A table of films with (010) faces with their density of states near the Fermi level and work function

The table below lists the density of states near the Fermi level and work function of 7 films with (010) faces, all calculated with PBEsol in GPAW 26.7.0 with local orbitals. A relaxation with r2SCAN provided the crystal structures for these calculations.

```
crystal          crystal structure    film  DOS within 0.2 eV of the Fermi level (states/eV per atom)  work function (eV)
TaNb3O8(010)                  Cmmm   7.0 Å                                                        0.6               4.153
MoSiGe(010)                   Fdd2  11.0 Å                                                        0.6               4.456
W2MoSi4Ge2(010)               C2/m   9.1 Å                                                        0.5               4.491
WMoSi3Ge(010)                 Amm2   4.6 Å                                                        0.6               4.531
TiGe2(010)                    Fddd   4.3 Å                                                        0.7               4.732
MoAsP(010)                  Cmc2_1   5.7 Å                                                        0.7               4.862
TiPtGe2(010)                Pmc2_1  12.9 Å                                                        0.7               4.933
```

The largest work function in the table belongs to TiPtGe2(010) (4.933 eV). The smallest belongs to TaNb3O8(010) (4.153 eV). Now compare density of states near the Fermi level with work function. On the whole, the crystals with a higher density of states near the Fermi level are also the ones whose work function is larger. A departure from this is found for TaNb3O8(010) and W2MoSi4Ge2(010). Although the density of states near the Fermi level of TaNb3O8(010) is higher (0.6 states/eV per atom versus 0.5 states/eV per atom), its work function is smaller (4.153 eV versus 4.491 eV).